### Crystals of space group P3m1 compared by formation energy, density and mean nearest-neighbour distance

This table covers 18 crystals of space group P3m1. Their formation energy, density and mean nearest-neighbour distance were calculated in VASP at the r2SCAN+rVV10 level. No calculation is needed for the mean atomic mass, which the formula fixes.

```
crystal      formation energy (eV/atom)  density (g/cm³)  mean atomic mass (u)  mean nearest-neighbour distance (Å)
Al3B3As2N4                      -0.6000            3.919                  26.6                               1.7625
MgTiGe2O5                       -1.9987            3.924                  33.0                               1.9581
GeSn6C5                          0.7140            6.611                  70.4                               2.2183
Si2Ge2SnC                        0.3615            5.040                  55.4                               2.2226
Ta3Ge2Pb3C4                      0.6775            9.924                 113.1                               2.2390
Zr3Ge2Pb3C4                      0.4449            7.459                  90.7                               2.2979
ZrNb3Al2C2                      -0.6329            6.123                  56.0                               2.3759
W2SeS3                          -0.8712            8.047                  90.5                               2.4270
TaReSe2S2                       -0.6933            8.141                  98.2                               2.4690
TaPt2Se4S2                      -0.6343            8.230                 105.7                               2.4898
Mo4TeSe5S2                      -0.7431            6.528                  80.9                               2.5173
InGe2SbS5                       -0.3969            4.529                  60.2                               2.5789
HfPd4Te5Se5                     -0.4399            7.719                 109.1                               2.6508
ZrPd4Te5Se5                     -0.4565            7.330                 103.3                               2.6563
WMo2Te4Se2                      -0.3630            7.798                 116.0                               2.6612
HgGeSe                          -0.0758            7.795                 117.4                               2.7483
InGeBi3Se7                      -0.4322            6.968                 113.9                               2.8177
ReSnTe4                          0.1287            7.870                 135.9                               2.8183
```

Crystals with a larger mean nearest-neighbour distance tend to have a higher mean atomic mass as well. Compare InGe2SbS5 and Ta3Ge2Pb3C4: InGe2SbS5 has the larger mean nearest-neighbour distance, 2.5789 Å against 2.2390 Å, yet its mean atomic mass of 60.2 u is lower than the 113.1 u found for Ta3Ge2Pb3C4.